Every value in the table below is a calculated one: SIESTA 5.4.2 was used with vdW-DF-cx to obtain the volume per atom, band gap and density of 12 crystals that contain oxygen.

| crystal | structure | volume per atom (Å³) | band gap (eV) | density (g/cm³) |
|---|---|---|---|---|
| KCaCO3F | P-6m2 | 14.3 | 4.64 | 2.63 |
| GeO2 | P4_32_12 | 14.0 | 2.90 | 4.14 |
| Li3SbO4 | I4/mmm | 9.5 | 1.43 | 4.50 |
| LiNbO3 | R3c | 10.7 | 3.33 | 4.59 |
| VCrO3 | R3c | 9.5 | 0.00 | 5.26 |
| BaTiO3 | R-3 | 14.3 | 3.52 | 5.43 |
| GeSnO2 | Cm | 16.1 | 1.34 | 5.78 |
| AlGaIn2O6 | R3 | 10.8 | 1.88 | 6.46 |
| InCuSn2O6 | R3 | 12.7 | 0.00 | 6.71 |
| Bi2Se2O | P4/nmm | 24.4 | 0.87 | 8.05 |
| HfO2 | P4_2/mnm | 12.5 | 3.84 | 9.29 |
| WO2 | rutile | 11.1 | 0.00 | 10.79 |

In this table the band gap and the volume per atom show no clear relation to each other.